## Results for crystals that contain titanium: net spin moment per atom, density of states near the Fermi level and density

Listed below are 11 crystals that contain titanium together with their net spin moment per atom, density of states near the Fermi level and density, as obtained from calculations with PBEsol in VASP.

```
crystal     structure  net moment per atom (μB)  DOS within 0.2 eV of the Fermi level (states/eV per atom)  density (g/cm³)
TiFeNiPt         P4mm                     0.650                                                        0.8             11.3
TiCrSiN           R3m                     0.164                                                        0.9              5.2
TiCrAgS4         P2/m                     0.413                                                        0.2              4.4
La2TiCuO6       Fm-3m                     0.100                                                        0.2              6.8
CaTiCd4Sb4       P2/m                     0.178                                                        0.4              6.6
TiCo2Pt2Ge      P-6m2                     0.305                                                        0.8             12.7
LaTiO3           P3m1                     0.200                                                        0.5              6.1
TiCo2Cu          P3m1                     0.738                                                        1.0              8.0
LaTiAl2O6        Imm2                     0.100                                                        0.2              5.5
TiCo            P-3m1                     0.685                                                        1.4              6.7
TiMn2BiO6          R3                     0.100                                                        0.4              6.7
```

- In general, the density of states near the Fermi level is higher where the net spin moment per atom is larger.
- A counterexample is provided by TiCrAgS4 and TiCrSiN. The former has the larger net spin moment per atom, 0.413 μB as opposed to 0.164 μB, but the lower density of states near the Fermi level, 0.2 states/eV per atom as opposed to 0.9 states/eV per atom.
- Separating out the 3 crystals that contain cobalt gives a mean net spin moment per atom of 0.576 μB for this subset and 0.238 μB for the others.